**Effective electron mass and ionisation energy in a set of single layers**

The table below lists effective electron mass and ionisation energy for 15 single layers, calculated with r2SCAN in GPAW.

| crystal | electron mass (mₑ) | ionisation energy (eV) |
|---|---|---|
| ZnSiCl6 | 2.622 | 7.900 |
| CdMoSeO6 | 2.113 | 8.854 |
| AlCl3 | 1.285 | 8.307 |
| BN | 0.941 | 6.043 |
| ScTeCl | 0.863 | 7.266 |
| Al2In2SeS3 | 0.784 | 6.471 |
| GeO | 0.647 | 5.965 |
| InF | 0.457 | 5.088 |
| Hf2SeS3 | 0.437 | 6.384 |
| MgAl2H8 | 0.401 | 8.184 |
| WMoSe2S2 | 0.398 | 5.715 |
| PtSe2 | 0.306 | 5.950 |
| In6Se5S | 0.206 | 6.246 |
| GaIn3Te4 | 0.198 | 5.618 |
| Sb2Te2S | 0.173 | 5.450 |

Broadly, a larger effective electron mass comes with a higher ionisation energy in this table, although the pattern is not strict. For BN and MgAl2H8 the order is different: BN has the larger effective electron mass (0.941 mₑ versus 0.401 mₑ), while its ionisation energy (6.043 eV) is lower than that of MgAl2H8 (8.184 eV).

For the 3 entries that contain chlorine, the mean effective electron mass is 1.590 mₑ. The remaining entries give 0.588 mₑ. A pair close in effective electron mass but not in ionisation energy is MgAl2H8 and WMoSe2S2: effective electron mass 0.401 mₑ and 0.398 mₑ, ionisation energy 8.184 eV and 5.715 eV.